Below are the maximum shift of a host atom, maximum atomic spin moment, defect formation energy and outward shift of the neighbours of 6 point defects in crystals that contain aluminium. The values are results of PBEsol calculations carried out with VASP.

| crystal | crystal structure | defect | max. shift of a host atom (Å) | max. spin moment of an atom (μB) | defect formation energy (eV) | mean outward shift of neighbours (Å) |
|---|---|---|---|---|---|---|
| Sc3Al3WO12 | R3 | Al vacancy, cell of 37 atoms | 0.790 | 0.54 | 9.9 | 0.38 |
| MgAl4CuO8 | F-43m | Al vacancy, cell of 27 atoms | 0.214 | 0.77 | 11.1 | 0.19 |
| LiAlO2 | P4_12_12 | Li-on-Al antisite, cell of 32 atoms | 0.203 | 0.32 | 8.1 | 0.14 |
| LaAlO3 | Cmcm | Al vacancy (site 2 of 2), cell of 29 atoms | 0.254 | 0.57 | 12.1 | 0.08 |
| Al3GaIn2N6 | Cm | In vacancy (site 2 of 2), cell of 35 atoms | 0.125 | 0.45 | 6.0 | 0.07 |
| AlCo | R-3m | Co-on-Al antisite, cell of 32 atoms | 0.079 | 1.11 | 0.1 | −0.05 |

The maximum shift of a host atom and the outward shift of the neighbours tend to increase together: crystals with a larger maximum shift of a host atom mostly have a larger outward shift of the neighbours. The trend is broken by the Al vacancy in LaAlO3 and the Al vacancy in MgAl4CuO8. With 0.254 Å, the Al vacancy in LaAlO3 has a larger maximum shift of a host atom than the Al vacancy in MgAl4CuO8 with 0.214 Å, but the outward shift of the neighbours of the Al vacancy in LaAlO3 (0.08 Å) is smaller than that of the Al vacancy in MgAl4CuO8 (0.19 Å). The outward shift of the neighbours ranges from −0.05 Å for the Co-on-Al antisite in AlCo to 0.38 Å for the Al vacancy in Sc3Al3WO12.

The energies listed are for neutral defects, where atoms are exchanged with the pure elements.